**Data set of point defects in crystals that contain oxygen: distance to the site's neighbours and change in volume per atom**

Each row of the table is one of 10 point defects in crystals that contain oxygen, and the columns give its distance to the site's neighbours and change in volume per atom. The numbers were calculated in VASP with PBEsol.

| crystal | crystal structure | defect | mean distance to neighbours (Å) | change in volume (%) |
|---|---|---|---|---|
| SiGeN2O | P2_1 | 25% S | 2.3088 | 16.1 |
| SiO2 | I-4m2 | 20% Ag | 1.9900 | 14.4 |
| AlGaIn2O4 | P-3m1 | Sn-doped, cell of 32 atoms | 2.0574 | 4.0 |
| K2ZrO3 | Pnma | Rb-doped, cell of 24 atoms | 2.9046 | 1.3 |
| Si2GeO6 | C2 | 16.7% N | 1.7653 | 1.0 |
| Ca3PbO | Pm-3m | N-doped, cell of 35 atoms | 2.3694 | 0.5 |
| Li2IrReO6 | R3 | Mo-doped, cell of 40 atoms | 1.9170 | 0.2 |
| Ba2TaGaO6 | Fm-3m | La-doped, cell of 40 atoms | 2.7570 | -0.7 |
| ZrO2 | P4_2/nmc | 25% Ta | 1.9839 | -0.9 |
| In2O3 | Pbcn | 12.5% Ga | 2.0489 | -3.2 |

Knowing the distance to the site's neighbours of a crystal in this table tells you little about its change in volume per atom. Rb-doped K2ZrO3 has the largest distance to the site's neighbours in the table, at 2.9046 Å. The smallest distance to the site's neighbours belongs to Si2GeO6 with 16.7% N, at 1.7653 Å.